Computed volume per atom and shear modulus for crystals of four elements

Using PBE as implemented in VASP, we obtain the volume per atom and shear modulus of 17 crystals of four elements, shown in the table. Compared with measurement, PBE usually gives slightly larger volumes and therefore slightly lower densities.

| crystal | structure | volume per atom (Å³) | shear modulus (GPa) |
|---|---|---|---|
| Na2HgSI | P4/mmm | 31.4 | 8 |
| YSc2AlN4 | P2/m | 11.7 | 126 |
| HgSiSbN | P3m1 | 22.3 | 24 |
| Na6SbPS8 | P-4 | 23.0 | 11 |
| HfSnTe2Se2 | C2 | 38.4 | 5 |
| ZnHgSiSe4 | I-4 | 27.0 | 17 |
| Mg2CdBiCl3 | P4/mmm | 26.3 | 21 |
| CaSn3Se2S2 | P4/mmm | 26.0 | 29 |
| KLi2AgF4 | I-4 | 14.2 | 12 |
| Cd2SnSeS2 | P3m1 | 28.5 | 10 |
| VCu3Se3S | R3m | 21.9 | 22 |
| Al2Ga2AsP3 | Pmm2 | 21.5 | 47 |
| AlNiWMo | F-43m | 14.4 | 47 |
| AlGaBiP | Pmm2 | 26.5 | 29 |
| HfTiGe2O6 | P4/mmm | 12.8 | 78 |
| Al2GaIn2Sb5 | R3m | 32.6 | 22 |
| NbAlPb2O6 | P4/mmm | 12.5 | 97 |

The shear modulus ranges from 5 GPa for HfSnTe2Se2 to 126 GPa for YSc2AlN4. In most cases, the crystal with the higher shear modulus has the smaller volume per atom. AlGaBiP departs from this trend: its shear modulus is higher than that of KLi2AgF4 (29 GPa against 12 GPa), yet its volume per atom is larger (26.5 Å³ against 14.2 Å³).